**Table of density of states near the Fermi level and Fermi velocity for crystals that contain titanium**

Here we list 9 crystals that contain titanium together with their density of states near the Fermi level and Fermi velocity. The values are results of PW91 calculations that we run in SIESTA. A relaxation with PBE provides the crystal structures for these calculations. Unlike the other values, the mean atomic mass follows directly from the formula.

| crystal | structure | DOS within 0.2 eV of the Fermi level (states/eV per atom) | mean atomic mass (u) | mean Fermi velocity (×10⁵ m/s) |
|---|---|---|---|---|
| ZrTiC2 | P4/mmm | 0.155 | 40.8 | 4.83 |
| TiNbSi2 | Immm | 0.482 | 49.2 | 5.29 |
| TiGaNiCu | P4mm | 0.516 | 60.0 | 3.61 |
| TiAl2Co | P4/mmm | 0.784 | 40.2 | 3.11 |
| Ti2CN | P4/mmm | 0.319 | 30.4 | 5.95 |
| TiNbC2 | P-6m2 | 0.666 | 41.2 | 2.82 |
| TiCdNiCu | P4mm | 0.473 | 70.6 | 4.17 |
| TiCrH | Amm2 | 0.800 | 33.6 | 3.29 |
| TiZnNiCu | P4mm | 0.737 | 58.9 | 3.05 |

The table shows a tendency for density of states near the Fermi level to fall where Fermi velocity rises. The tendency does not hold for TiCrH and TiNbC2. With 3.29 ×10⁵ m/s against 2.82 ×10⁵ m/s, TiCrH has the higher Fermi velocity, yet its density of states near the Fermi level (0.800 states/eV per atom) is higher than that of TiNbC2 (0.666 states/eV per atom). Ti2CN shows the highest Fermi velocity in the table, at 5.95 ×10⁵ m/s, while TiNbC2 has the lowest, at 2.82 ×10⁵ m/s.